Computed outward shift of the neighbours, maximum shift of a host atom and defect formation energy across point defects in crystals that contain tantalum

The table lists outward shift of the neighbours, maximum shift of a host atom and defect formation energy for 8 point defects in crystals that contain tantalum. All values were calculated with r2SCAN+D3(BJ) in the unnamed code.

| crystal | crystal structure | defect | mean outward shift of neighbours (Å) | max. shift of a host atom (Å) | defect formation energy (eV) |
|---|---|---|---|---|---|
| Ta3W4 | R3 | W-on-Ta antisite, cell of 35 atoms | -0.011 | 0.03 | -0.3 |
| Ta2CN | P3m1 | Ta vacancy (next to 3 C and 1 N), cell of 35 atoms | 0.163 | 0.57 | 3.4 |
| TaSe2 | P6_3/mmc | Ta vacancy, cell of 23 atoms | 0.034 | 0.10 | 4.3 |
| Zr2TaGe2 | P4/mbm | Zr vacancy, cell of 39 atoms | -0.097 | 0.21 | 4.4 |
| Hf2TaSnS8 | P3m1 | Sn-on-Hf antisite (site 1 of 2), cell of 48 atoms | 0.026 | 0.03 | 4.4 |
| TaBiS4 | Cm | Ta vacancy, cell of 35 atoms | -0.092 | 1.17 | 5.0 |
| TaMoSeS3 | P3m1 | Mo vacancy, cell of 23 atoms | 0.069 | 0.08 | 7.0 |
| Ba3MgTaNbO9 | P3m1 | Ba vacancy (site 1 of 3), cell of 29 atoms | 0.029 | 0.17 | 10.3 |

In this table, maximum shift of a host atom and defect formation energy show no clear relation.

Two points about the defects. They are neutral, and their energies assume atoms are exchanged with the pure elements.